## Crystals that contain zinc compared by shear modulus and transverse speed of sound

This entry covers 11 crystals that contain zinc. Their shear modulus and transverse speed of sound come from WC calculations run in SIESTA 5.4.2.

| crystal | structure | shear modulus (GPa) | transverse speed of sound (km/s) |
|---|---|---|---|
| HfZnCu2 | Heusler | 57.36 | 2.281 |
| ZnS | wurtzite | 32.74 | 2.785 |
| ZnTe | rock salt | 32.18 | 2.126 |
| ZnAlSbSe | R3m | 25.75 | 2.370 |
| CaZn3O4 | Amm2 | 20.35 | 2.095 |
| MgZn2CdSe4 | P-42m | 19.69 | 2.030 |
| ZnCdO2 | Cm | 18.17 | 1.687 |
| ZnCd3O4 | P-43m | 17.68 | 1.654 |
| ZnCd3Se4 | P-43m | 17.62 | 1.784 |
| Mg2ZnCdSe4 | P-42m | 16.11 | 1.940 |
| ZnCd3Te4 | P-43m | 13.33 | 1.521 |

A higher transverse speed of sound tends to come with a higher shear modulus in this table. Mg2ZnCdSe4 does not fit this tendency. Its transverse speed of sound is higher than that of ZnCdO2 (1.940 km/s against 1.687 km/s), yet its shear modulus is lower (16.11 GPa against 18.17 GPa). The highest shear modulus belongs to HfZnCu2, and the lowest to ZnCd3Te4. Splitting the table helps here: 6 crystals contain cadmium, with a mean shear modulus of 17.10 GPa, against 33.68 GPa for the others.